Below are the minimum direct gap and ionisation energy of 6 films with (110) faces. None of these numbers are measured. They come from PBE+D3(BJ) calculations done in VASP 6.6.1. The atomic positions and cell shapes were taken from a prior r2SCAN relaxation.

```json
[
  {"crystal": "Sr2SeS(110)", "crystal structure": "P4/mmm", "film": "15.5 Å", "minimum direct gap (eV)": 2.375, "ionisation energy (eV)": 4.5},
  {"crystal": "NaLiSiH6(110)", "crystal structure": "F-43m", "film": "10.0 Å", "minimum direct gap (eV)": 1.871, "ionisation energy (eV)": 4.8},
  {"crystal": "CuPN2(110)", "crystal structure": "I-42d", "film": "9.3 Å", "minimum direct gap (eV)": 1.672, "ionisation energy (eV)": 5.5},
  {"crystal": "H4BrN(110)", "crystal structure": "P-43m", "film": "11.2 Å", "minimum direct gap (eV)": 3.742, "ionisation energy (eV)": 5.6},
  {"crystal": "AlP(110)", "crystal structure": "zinc blende", "film": "13.5 Å", "minimum direct gap (eV)": 1.432, "ionisation energy (eV)": 5.7},
  {"crystal": "Li2SiO3(110)", "crystal structure": "Cmc2_1", "film": "9.2 Å", "minimum direct gap (eV)": 4.579, "ionisation energy (eV)": 6.8}
]
```

The largest minimum direct gap in the table belongs to Li2SiO3(110) (4.579 eV), and the smallest to AlP(110) (1.432 eV). In this table there is no clear relation between the minimum direct gap and the ionisation energy.